In the following table I have gathered the density and volume per atom of 8 crystals of space group Cm that contain sulfur, which were obtained from Stillinger-Weber calculations carried out in LAMMPS. The mean atomic mass in the table is not a result of the calculations, since it follows directly from the chemical formula.

\begin{tabular}{lrrr}
\hline
crystal & density (g/cm³) & volume per atom (Å³) & mean atomic mass (u) \\
\hline
Hg4TeSeS2 & 8.02 & 27.763 & 134.13 \\
Cd4TeSeS2 & 5.41 & 27.661 & 90.04 \\
Zn2Cd3Te2S3 & 5.24 & 25.950 & 81.94 \\
Hg4SeS3 & 7.85 & 25.833 & 122.19 \\
Cd3Hg3SeS5 & 6.41 & 25.452 & 98.19 \\
ZnCd2SeS2 & 4.99 & 24.022 & 72.22 \\
Zn3TeSeS & 5.07 & 23.756 & 72.46 \\
Zn4TeSeS2 & 4.83 & 22.871 & 66.53 \\
\hline
\end{tabular}

At 27.763 Å³, the volume per atom of Hg4TeSeS2 is the largest in the table, whereas Zn4TeSeS2 has the smallest volume per atom, with 22.871 Å³. The volume per atom and the density appear to be linked, since a larger volume per atom generally comes with a higher density in this set. One exception can be seen when comparing Cd4TeSeS2 with Hg4SeS3. Although Cd4TeSeS2 has the larger volume per atom (27.661 Å³ against 25.833 Å³), its density of 5.41 g/cm³ is lower than that of Hg4SeS3, which is 7.85 g/cm³. The density of a crystal is its mean atomic mass divided by its volume per atom. With the mass in u and the volume in Å³, multiplying the result by 1.6605 gives the density in g/cm³. The mean volume per atom of the other crystals is 26.677 Å³, while the 4 that contain zinc reach a mean of 24.150 Å³.